The following table gathers calculated values of the formation energy and mean nearest-neighbour distance for 11 crystals that contain zinc. All of them come from optB88-vdW calculations carried out in SIESTA.

| crystal | structure | formation energy (eV/atom) | mean nearest-neighbour distance (Å) |
|---|---|---|---|
| ZnHgSeS | R3m | -0.584 | 2.465 |
| LiYZn4Ge4 | P4mm | -0.186 | 2.616 |
| ZnCdSeS | R3m | -0.724 | 2.490 |
| ZnIn4CdO8 | F-43m | -1.692 | 2.160 |
| ZnFe | CsCl type | 0.087 | 2.517 |
| ZnAg2Au | Pmm2 | -0.095 | 2.834 |
| MgZnO2 | P3m1 | -2.356 | 1.992 |
| ScZn2PN4 | I-4 | -1.088 | 1.832 |
| CaZnO2 | I4_1/amd | -2.625 | 2.116 |
| MnZn | CsCl type | 0.047 | 2.573 |
| MgZn2Se2S | I-4m2 | -1.046 | 2.440 |

The mean nearest-neighbour distance is largest for ZnAg2Au (2.834 Å) and smallest for ScZn2PN4 (1.832 Å). There is a general tendency for the formation energy to be higher where the mean nearest-neighbour distance is larger. The tendency breaks down for LiYZn4Ge4 and ZnFe: LiYZn4Ge4 has the larger mean nearest-neighbour distance of the two (2.616 Å against 2.517 Å), yet its formation energy (-0.186 eV/atom) is lower than that of ZnFe (0.087 eV/atom). Likewise, CaZnO2 and ScZn2PN4 do not follow the general pattern: the mean nearest-neighbour distance is larger for CaZnO2 (2.116 Å) than for ScZn2PN4 (1.832 Å), while the formation energy is lower for CaZnO2 (-2.625 eV/atom) than for ScZn2PN4 (-1.088 eV/atom).